Point defects in crystals that contain caesium compared by change in volume per atom and distance to the site's neighbours

For 13 point defects in crystals that contain caesium, the change in volume per atom and distance to the site's neighbours shown below come from calculations with PBEsol, run in VASP.

```
crystal     crystal structure                      defect  change in volume (%)  mean distance to neighbours (Å)
CsCaF3       cubic perovskite  Bi-doped, cell of 35 atoms                   2.7                            2.388
Cs2WCl6                 Fm-3m  Se-doped, cell of 36 atoms                   0.8                            2.295
CsSbO3       cubic perovskite                    12.5% Sn                   0.6                            2.140
Cs2PbO3                  Cmcm                     5.56% N                   0.5                            2.130
CsI3                     Pnma   S-doped, cell of 32 atoms                  -0.1                            2.635
Cs2CuF6                 Fm-3m                     4.17% O                  -0.1                            1.755
Cs2InAgBr6              Fm-3m                    8.33% Se                  -0.2                            2.613
CsCdF3       cubic perovskite  Rb-doped, cell of 40 atoms                  -0.4                            3.123
Cs2PtI6                 Fm-3m  Ga-doped, cell of 36 atoms                  -0.8                            2.787
CsF                 rock salt  Rb-doped, cell of 32 atoms                  -1.0                            2.885
Cs2SnCl6                Fm-3m                    12.5% Ba                  -3.3                            3.429
Cs2AgBiBr6              Fm-3m  Mg-doped, cell of 40 atoms                  -3.4                            2.697
Cs2P3                    Fmmm                      25% Sr                  -7.3                            3.370
```

Cs2SnCl6 with 12.5% Ba tops the list for distance to the site's neighbours with 3.429 Å, while Cs2CuF6 with 4.17% O comes last with 1.755 Å. By and large, the larger the change in volume per atom, the smaller the distance to the site's neighbours. Bi-doped CsCaF3 and Cs2CuF6 with 4.17% O go against this tendency. Bi-doped CsCaF3 has the larger change in volume per atom (2.7 % against -0.1 %), yet its distance to the site's neighbours is larger than that of Cs2CuF6 with 4.17% O: 2.388 Å compared with 1.755 Å.